For 17 crystals of space group Fmm2, we calculated the formation energy and mean nearest-neighbour distance with PBE, using GPAW 26.7.0. The results are collected in the following table. The mean atomic mass is taken from the formula of each crystal rather than from the calculations.

| crystal | formation energy (eV/atom) | mean nearest-neighbour distance (Å) | mean atomic mass (u) |
|---|---|---|---|
| Cs2Au2I3Br3 | −0.93 | 2.8901 | 128 |
| Ni8BiSbAs6 | −0.22 | 2.4558 | 78 |
| Al3InCu2 | −0.07 | 2.5938 | 54 |
| Cs2SnI3Br3 | −1.21 | 3.0657 | 112 |
| W3GePb5 | 0.86 | 2.8289 | 184 |
| Fe2NiPtB2 | −0.16 | 2.2023 | 65 |
| K2Au2I3Br3 | −0.84 | 2.7702 | 109 |
| W3Si4Ge2 | −0.18 | 2.6243 | 90 |
| KNaPdF4 | −1.99 | 2.1956 | 35 |
| K2Au2I3Cl3 | −0.89 | 2.6737 | 96 |
| VCo2MoSi2 | −0.16 | 2.3691 | 53 |
| Zn2Cd2TeSe3 | −0.60 | 2.5676 | 90 |
| K2SnI3Br3 | −1.12 | 3.0084 | 91 |
| Ga2In2Te3Se | −0.34 | 2.7701 | 104 |
| TiTaAl9W | −0.30 | 2.6982 | 55 |
| K2Au2I3F3 | −1.20 | 2.3728 | 91 |
| GaTl3Au2 | −0.03 | 2.9274 | 179 |

Crystals with a larger mean nearest-neighbour distance mostly have a higher mean atomic mass as well. This does not hold for TiTaAl9W and K2Au2I3F3. The mean nearest-neighbour distance of TiTaAl9W is larger (2.6982 Å against 2.3728 Å), but its mean atomic mass of 55 u is lower than the 91 u of K2Au2I3F3. K2SnI3Br3 and K2Au2I3Br3 form a further exception: K2SnI3Br3 has the larger mean nearest-neighbour distance of the two (3.0084 Å against 2.7702 Å), but its mean atomic mass is lower than that of K2Au2I3Br3 (91 u against 109 u).

A calculation of this kind doesn't tell us whether a crystal can be made. Some of the crystals listed here exist only on paper.